### Gap between filled and empty levels and maximum atomic spin moment for a set of point defects in crystals that contain sulfur

Here are 7 point defects in crystals that contain sulfur with their gap between filled and empty levels and maximum atomic spin moment. None of these numbers were measured. They come from optB86b-vdW calculations run in VASP 6.6.1. The atom positions and cell shapes come from an earlier relaxation with r2SCAN.

\begin{tabular}{lrrrr}
\hline
crystal & crystal structure & defect & gap between filled and empty levels (eV) & max. spin moment of an atom (μB) \\
\hline
KLi2PS4 & I-42m & S-on-P antisite, cell of 32 atoms & 0.000 & 0.104 \\
BeAg2SiS4 & I-4 & Sb-doped, cell of 40 atoms & 0.000 & 0.114 \\
Cu2AgPS4 & Pmn2\_1 & Pb-doped, cell of 32 atoms & 0.089 & 0.181 \\
BeCd3S4 & P-43m & Bi-doped, cell of 32 atoms & 0.000 & 0.261 \\
MgS & P3m1 & Mg vacancy (site 6 of 8), cell of 63 atoms & 0.316 & 0.349 \\
KAuS & Cmcm & Bi-doped, cell of 24 atoms & 0.158 & 0.413 \\
ZnS & wurtzite & Ir-doped, cell of 36 atoms & 0.454 & 1.609 \\
\hline
\end{tabular}

The gap between filled and empty levels and the maximum atomic spin moment tend to rise together. Where the gap between filled and empty levels is larger, the maximum atomic spin moment is usually larger too. The tendency does not hold for Pb-doped Cu2AgPS4 and Bi-doped BeCd3S4. With 0.089 eV against 0.000 eV, Pb-doped Cu2AgPS4 has the larger gap between filled and empty levels, but with 0.181 μB against 0.261 μB, its maximum atomic spin moment is smaller.